### Calculated gap between filled and empty levels and outward shift of the neighbours of oxygen vacancies in crystals that contain oxygen

The table below gives the gap between filled and empty levels and outward shift of the neighbours for 11 oxygen vacancies in crystals that contain oxygen. All values were obtained from PBE calculations carried out in VASP.

```
crystal    crystal structure                                               defect  gap between filled and empty levels (eV)  mean outward shift of neighbours (Å)
Ba2HfTiO6               P4mm           O vacancy (next to 1 Ti), cell of 29 atoms                                     0.000                                  0.39
LaYO3                     Cm            O vacancy (site 7 of 9), cell of 29 atoms                                     0.413                                  0.05
LaAlO3                  R-3c                          O vacancy, cell of 39 atoms                                     1.494                                  0.01
Sc2ZnO4                  R3m           O vacancy (next to 3 Sc), cell of 27 atoms                                     0.771                                 −0.03
ZnO                rock salt                          O vacancy, cell of 31 atoms                                     1.202                                 −0.06
Zr2HfTiO8              I-42m            O vacancy (4-fold site), cell of 23 atoms                                     0.548                                 −0.13
MgSiO3                  C2/m           O vacancy (next to 1 Si), cell of 29 atoms                                     3.217                                 −0.15
Si2GeSnO8               Cmmm  O vacancy (next to 1 Ge and 2 Si), cell of 23 atoms                                     2.563                                 −0.16
MgZn2O3               P6_3mc           O vacancy (next to 4 Zn), cell of 35 atoms                                     1.369                                 −0.21
CuScO2              P6_3/mmc                          O vacancy, cell of 31 atoms                                     1.567                                 −0.36
CsLiH4SO5                 Cm            O vacancy (site 3 of 4), cell of 23 atoms                                     4.325                                 −0.67
```

The outward shift of the neighbours and the gap between filled and empty levels are inversely correlated: where the outward shift of the neighbours is larger, the gap between filled and empty levels is usually smaller. For the O vacancy in LaAlO3 and the O vacancy in Zr2HfTiO8 the trend is reversed: the O vacancy in LaAlO3 has the larger outward shift of the neighbours of the two (0.01 Å against −0.13 Å), while its gap between filled and empty levels is larger (1.494 eV against 0.548 eV). The O vacancy in MgSiO3 and the O vacancy in MgZn2O3 provide another counterexample, since the O vacancy in MgSiO3 combines the larger outward shift of the neighbours of the two (−0.15 Å vs. −0.21 Å) with a gap between filled and empty levels that is larger than that of the O vacancy in MgZn2O3 (3.217 eV vs. 1.369 eV).